This page gives calculated Debye temperature and Young's modulus for 10 crystals of space group P4mm. The calculations were done in UPET at the PET-OMat-S level.

```
crystal        elastic Debye temperature (K)  Young's modulus (GPa)
TiAlNiRu                              487.04                 226.34
CoRuSi2                               464.40                 199.74
TiAlIrRu                              435.03                 278.16
Ru4GeP                                407.32                 229.30
TiNbMo2O10                            406.17                  90.50
AlGaCu2Rh2Ru2                         382.28                 192.61
CoNi2PtSi8                            367.87                 113.08
TiTaCuRu                              344.93                 188.29
Al3CoPtIr                             325.34                 157.59
MnCrInCu                              288.04                  92.76
```

There is a rough trend that the Debye temperature is higher where the Young's modulus is higher. TiTaCuRu and TiNbMo2O10 go the other way. Although the Young's modulus of TiTaCuRu (188.29 GPa) is higher than that of TiNbMo2O10 (90.50 GPa), the Debye temperature of TiTaCuRu (344.93 K) is lower than that of TiNbMo2O10 (406.17 K).